With PBE in CP2K, the effective electron mass and band gap were calculated for 15 crystals that contain sulfur. The table collects the results. These calculations start from structures that had already been relaxed with r2SCAN. Of the listed quantities, only the mean atomic mass is not a calculated result, since the formula fixes it.

| crystal | structure | electron mass (mₑ) | mean atomic mass (u) | band gap (eV) |
|---|---|---|---|---|
| NaHSO4 | P2_1/c | 0.557 | 17.2 | 5.83 |
| Mg3Zn5S8 | Pm | 0.208 | 41.0 | 2.53 |
| Zn3Se2S | Cmc2_1 | 0.122 | 64.4 | 1.58 |
| KSbS2 | C2/c | 0.487 | 56.2 | 1.56 |
| Ca3Zn2CdSe3S3 | P31m | 0.155 | 58.0 | 1.55 |
| Zn5CdSe4S2 | R3 | 0.115 | 68.3 | 1.19 |
| Mg2Cd4Se3S3 | P3m1 | 0.134 | 69.3 | 1.06 |
| Mg3Pb3Se4S2 | P4mm | 0.254 | 89.5 | 0.89 |
| KNiPS4 | P4_2/mnm | 1.090 | 36.7 | 0.84 |
| ZnCd5Se4S2 | R3 | 0.085 | 84.0 | 0.83 |
| Zn2Cd4Se3S3 | P3m1 | 0.099 | 76.1 | 0.73 |
| TaAu3Te2S2 | Cmm2 | 0.244 | 136.4 | 0.68 |
| Zr2HfPb3S9 | Cmmm | 0.302 | 84.7 | 0.66 |
| Cd4Te2SeS | Pm | 0.068 | 102.0 | 0.57 |
| Cd6Te4SeS | P3 | 0.061 | 108.0 | 0.40 |

Sorting by mean atomic mass brings out a trend: the band gap is mostly smaller where the mean atomic mass is higher, even if not in every case. Against this tendency, Zn3Se2S has a higher mean atomic mass than KNiPS4 (64.4 u against 36.7 u) but a larger band gap (1.58 eV against 0.84 eV). At the top end of the band gap range stands NaHSO4 with 5.83 eV. The bottom end is Cd6Te4SeS with 0.40 eV.